This table contains 10 elemental crystals together with their maximum zone-centre phonon frequency without LO shift and transverse speed of sound, each calculated with LDA as implemented in CP2K.

| crystal | structure | max. phonon at Γ, no LO shift (cm⁻¹) | transverse speed of sound (km/s) |
|---|---|---|---|
| Si | Ia-3 | 461.4 | 5.06 |
| Ge | I4_1/amd | 167.8 | 3.18 |
| Si | diamond | 519.8 | 5.26 |
| Sn | diamond | 195.7 | 2.16 |
| Ge | diamond | 295.7 | 3.16 |
| Si | Cmcm | 538.6 | 4.73 |
| C | diamond | 1331.9 | 12.34 |
| Te | P3_121 | 124.5 | 1.93 |
| Si | C2/m | 542.8 | 4.96 |
| Al | hcp | 313.1 | 2.65 |

The maximum zone-centre phonon frequency without LO shift tends to increase with the transverse speed of sound: crystals whose transverse speed of sound is higher mostly have a higher maximum zone-centre phonon frequency without LO shift. An exception is Si (Ia-3): its transverse speed of sound is higher than that of Si (Cmcm) (5.06 km/s against 4.73 km/s), yet its maximum zone-centre phonon frequency without LO shift is lower (461.4 cm⁻¹ against 538.6 cm⁻¹). The highest transverse speed of sound in the table is found for C, with 12.34 km/s. The lowest transverse speed of sound is that of Te, with 1.93 km/s.